# Calculated phonon-limited electron mobility at 300 K, band gap and lattice parameter a of crystals with the half-Heusler structure that contain arsenic

Calculations with r2SCAN in VASP gave the phonon-limited electron mobility at 300 K, band gap and lattice parameter a of 6 crystals with the half-Heusler structure that contain arsenic, which are collected in this table. For the mobility, the bands were fitted to HSE06 in VASP, and the electron–phonon couplings come from a GGA in Quantum ESPRESSO.

| crystal | electron mobility at 300 K (cm²/(V s)) | band gap (eV) | a (Å) |
|---|---|---|---|
| NbRuAs | 544.2 | 0.56 | 5.937 |
| ScPdAs | 70.1 | 0.56 | 6.104 |
| ZrIrAs | 1747.3 | 0.65 | 6.126 |
| ZrRhAs | 136.7 | 1.47 | 6.075 |
| LiMgAs | 232.9 | 1.75 | 6.157 |
| NaSrAs | 284.5 | 1.79 | 7.199 |

Crystals with a larger band gap mostly had a larger lattice parameter a as well. ZrRhAs and ScPdAs went against this. With a band gap of 1.47 eV, ZrRhAs exceeded ScPdAs, at 0.56 eV, yet the lattice parameter a of ZrRhAs was 6.075 Å and thus smaller than the 6.104 Å of ScPdAs.